Crystals of space group P4mm compared by minimum direct gaps

Below are calculated values of minimum direct gaps for 8 crystals of space group P4mm. The calculations used LDA in FLEUR. The geometries used here come from an earlier relaxation with r2SCAN. The column of mean atomic mass comes from the formula, not from the calculations.

```
crystal    minimum direct gap (eV)  mean atomic mass (u)
NaNbO3                       2.559                  32.8
KNbO3                        2.415                  36.0
CsNbO3                       2.470                  54.8
ScGa2InN4                    0.927                  44.4
ScAl2InN4                    0.695                  33.7
PbZrO3                       2.580                  69.3
LiNbO3                       2.605                  29.6
RbNbO3                       2.594                  45.3
```

These data show no clear trend of minimum direct gap with mean atomic mass. The 5 crystals that contain niobium have a mean minimum direct gap of 2.529 eV. The others have a mean of 1.401 eV.